# Crystals of three elements: net spin moment per atom and maximum atomic orbital moment

PBEsol+SOC calculations performed in VASP 6.6.1 provide the net spin moment per atom and maximum atomic orbital moment of the 12 crystals of three elements collected here. The crystal structures used here had previously been relaxed with PBEsol. The mean atomic mass is not a result of the calculations but follows directly from the chemical formula.

| crystal | mean atomic mass (u) | net moment per atom (μB) | max. orbital moment of an atom (μB) |
|---|---|---|---|
| GaFe6Ge2 (P-62m) | 61.12 | 1.35 | 0.07 |
| Co2NiRh (Pmm2) | 69.87 | 1.18 | 0.08 |
| AlFeO3 (R3c) | 26.16 | 1.00 | 0.02 |
| Mn3Ge2Sn (P6/mmm) | 71.46 | 0.94 | 0.03 |
| Mn3ZnGe2 (P6/mmm) | 62.58 | 0.80 | 0.01 |
| MnNiF6 (R-3) | 28.45 | 0.62 | 0.16 |
| RbMnP (P4/nmm) | 57.13 | 0.54 | 0.03 |
| YFe2Ge2 (I4/mmm) | 69.17 | 0.21 | 0.02 |
| V2Zn3Al3 (C222) | 47.37 | 0.04 | 0.01 |
| TiCrO3 (R3c) | 29.57 | 0.00 | 0.03 |
| CsMnSb (P4/nmm) | 103.20 | 0.00 | 0.05 |
| BaMn2Pb2 (I4/mmm) | 132.32 | 0.00 | 0.08 |

Although the mean atomic mass of Co2NiRh, 69.87 u, is almost equal to that of YFe2Ge2, 69.17 u, their net spin moments per atom differ clearly, at 1.18 μB and 0.21 μB. Mean atomic mass and net spin moment per atom do not appear to be related in any clear way here.